Band gap and mean nearest-neighbour distance across crystals that contain magnesium

Below you'll find 12 crystals that contain magnesium with their band gap and mean nearest-neighbour distance. These are calculated values. The method was PW91, run in VASP.

```
crystal,structure,band gap (eV),mean nearest-neighbour distance (Å)
LiMg,P4/mmm,0.0,2.9726
MgAu2,cubic Laves,0.0,2.9202
MgSe,rock salt,1.8,2.7520
MgRu2,cubic Laves,0.0,2.7208
Mg2SeS,P-4m2,2.8,2.5059
Mg2SeS,Ima2,2.7,2.4991
MgZnO2,P4/mmm,1.5,2.1425
MgO,rock salt,4.6,2.1211
MgB2,P6/mmm,0.0,2.0166
MgH2,rutile,3.8,1.9370
MgSiO3,R-3,5.9,1.8280
MgSiO3,C2/c,4.6,1.7088
```

The mean nearest-neighbour distance of LiMg is the largest here, 2.9726 Å. The mean nearest-neighbour distance of MgSiO3 (C2/c) is the smallest, 1.7088 Å. Crystals with a larger band gap mostly have a smaller mean nearest-neighbour distance. It is a tendency, not a strict rule. Against this, Mg2SeS (P-4m2) has a larger band gap than MgB2 (2.8 eV against 0.0 eV). Its mean nearest-neighbour distance, 2.5059 Å, is larger than that of MgB2, 2.0166 Å.